### Density of states near the Fermi level and maximum atomic spin moment for a set of point defects in crystals that contain cobalt

The table below gives the density of states near the Fermi level and maximum atomic spin moment of 14 point defects in crystals that contain cobalt, calculated with PBEsol in GPAW. The crystal structures had been relaxed beforehand with PBE.

```
crystal    crystal structure                               defect  DOS within 0.4 eV of the Fermi level (states/eV per atom)  max. spin moment of an atom (μB)
YCo4Si                 P-6m2                               25% Bi                                                        1.2                              1.49
VCo2Sn               Heusler           Pb-doped, cell of 32 atoms                                                        0.9                              1.04
CoIr                  P4/nmm                               25% Mn                                                        1.3                              2.44
Co2B                  I4/mcm                                25% C                                                        1.0                              1.02
CoAs                    Pnma           Sn-doped, cell of 32 atoms                                                        0.6                              0.23
Ti4Co7Ge6              Im-3m                             14.3% Au                                                        0.8                              0.46
BaCo2As2              I4/mmm                               25% Zn                                                        0.8                              0.66
CoNiRu                  P3m1                               25% Au                                                        1.4                              1.75
FeCo2Sn3                Pmma                             16.7% Ge                                                        0.9                              1.61
FeCo                    R-3m  Fe-on-Co antisite, cell of 32 atoms                                                        1.3                              2.44
Al2CoPt               P4/mmm                               25% Pd                                                        0.4                              0.72
Al2Co                  P-3m1                             12.5% Zn                                                        0.7                              1.51
Co5Pd                  P-6m2                               20% Fe                                                        1.0                              2.65
TaCoSb          half-Heusler  Co-on-Ta antisite, cell of 24 atoms                                                        0.8                              1.15
```

The highest density of states near the Fermi level belongs to CoNiRu with 25% Au (1.4 states/eV per atom), and the lowest density of states near the Fermi level to Al2CoPt with 25% Pd (0.4 states/eV per atom). There is a general tendency for the maximum atomic spin moment to be larger where the density of states near the Fermi level is higher. This does not hold for Co2B with 25% C and Al2Co with 12.5% Zn. The density of states near the Fermi level of Co2B with 25% C is higher, at 1.0 states/eV per atom against 0.7 states/eV per atom, but its maximum atomic spin moment is smaller, at 1.02 μB against 1.51 μB. The tendency does not hold for CoNiRu with 25% Au and Co5Pd with 20% Fe either. Of these two, CoNiRu with 25% Au has the higher density of states near the Fermi level (1.4 states/eV per atom versus 1.0 states/eV per atom), and yet its maximum atomic spin moment of 1.75 μB is smaller than that of Co5Pd with 20% Fe, which is 2.65 μB.